### Crystals that contain nitrogen: formation energies

For 12 crystals that contain nitrogen, the table gives formation energies as calculated with PBE in SIESTA 5.4.2. The mean atomic mass needs no calculation beyond the formula.

| crystal | structure | mean atomic mass (u) | formation energy (eV/atom) |
|---|---|---|---|
| In5BN6 | Cm | 56 | -0.0398 |
| YAlIn2N4 | I4/mmm | 50 | -0.6115 |
| ScZr3N | Cmcm | 67 | -0.8112 |
| Ta5NbCN2 | P1 | 115 | -0.9311 |
| TaNbCN | Pmma | 75 | -0.9573 |
| Nb3CN2 | Immm | 53 | -1.0330 |
| HfMoN2 | P4/mmm | 76 | -1.1260 |
| Hf2CN | Cm | 96 | -1.3494 |
| ZrHf3N2 | Amm2 | 109 | -1.3560 |
| HfTiN | Pmn2_1 | 80 | -1.3660 |
| ZrTiN | Pmn2_1 | 51 | -1.3771 |
| ZrTiN2 | C2/m | 42 | -1.9165 |

In5BN6 has the highest formation energy, -0.0398 eV/atom, and ZrTiN2 the lowest, -1.9165 eV/atom. The mean atomic mass does not follow the formation energy in any clear way here. For the 3 crystals that contain titanium, the mean formation energy is -1.5532 eV/atom. For the rest it is -0.9128 eV/atom. For ZrHf3N2, formation energy -1.3560 eV/atom and mean atomic mass 109 u, for ZrTiN, -1.3771 eV/atom and 51 u: close in formation energy, clearly apart in mean atomic mass.